Values of mean nearest-neighbour distance, work function and surface energy calculated for films with (110) faces

Below are the mean nearest-neighbour distance, work function and surface energy of 16 films with (110) faces, obtained from PBE calculations in VASP.

<table>
<tr><th>crystal</th><th>crystal structure</th><th>film</th><th>mean nearest-neighbour distance (Å)</th><th>work function (eV)</th><th>surface energy (J/m²)</th></tr>
<tr><td>Ta2W(110)</td><td>P4/mmm</td><td>6.9 Å</td><td>2.77</td><td>4.74</td><td>2.7</td></tr>
<tr><td>Mo(110)</td><td>bcc</td><td>4.5 Å</td><td>2.56</td><td>4.37</td><td>2.7</td></tr>
<tr><td>ZrN(110)</td><td>rock salt</td><td>11.4 Å</td><td>2.22</td><td>2.83</td><td>2.6</td></tr>
<tr><td>NiRu(110)</td><td>P4/mmm</td><td>9.2 Å</td><td>2.53</td><td>4.84</td><td>2.5</td></tr>
<tr><td>YN(110)</td><td>rock salt</td><td>8.7 Å</td><td>2.33</td><td>2.62</td><td>2.3</td></tr>
<tr><td>FeCo(110)</td><td>CsCl type</td><td>12.1 Å</td><td>2.43</td><td>4.82</td><td>2.3</td></tr>
<tr><td>ZnFeCo2(110)</td><td>P4/mmm</td><td>8.1 Å</td><td>2.41</td><td>4.77</td><td>2.0</td></tr>
<tr><td>Fe2CoNi(110)</td><td>P4/mmm</td><td>4.1 Å</td><td>2.37</td><td>4.74</td><td>1.9</td></tr>
<tr><td>FePd(110)</td><td>P4/mmm</td><td>15.3 Å</td><td>2.64</td><td>4.50</td><td>1.8</td></tr>
<tr><td>NiCu2(110)</td><td>C2/m</td><td>9.9 Å</td><td>2.46</td><td>4.52</td><td>1.8</td></tr>
<tr><td>CoSi2(110)</td><td>fluorite</td><td>9.5 Å</td><td>2.31</td><td>4.89</td><td>1.7</td></tr>
<tr><td>ZrTaC2(110)</td><td>P4/mmm</td><td>6.9 Å</td><td>2.24</td><td>3.30</td><td>1.4</td></tr>
<tr><td>ScAuGe(110)</td><td>half-Heusler</td><td>8.9 Å</td><td>2.68</td><td>4.03</td><td>1.3</td></tr>
<tr><td>MnNi2Sn(110)</td><td>Heusler</td><td>8.6 Å</td><td>2.54</td><td>4.38</td><td>1.2</td></tr>
<tr><td>AlInPt(110)</td><td>half-Heusler</td><td>6.6 Å</td><td>2.63</td><td>4.39</td><td>0.9</td></tr>
<tr><td>MgAlAg2(110)</td><td>Heusler</td><td>6.9 Å</td><td>2.80</td><td>4.25</td><td>0.8</td></tr>
</table>

- At the top of the work function scale stands CoSi2(110) with 4.89 eV, at the bottom YN(110) with 2.62 eV.
- No consistent trend links the work function to the surface energy here.
- Splitting the table into the 4 crystals that contain cobalt and the rest gives a mean work function of 4.80 eV for the first group and 4.06 eV for the second.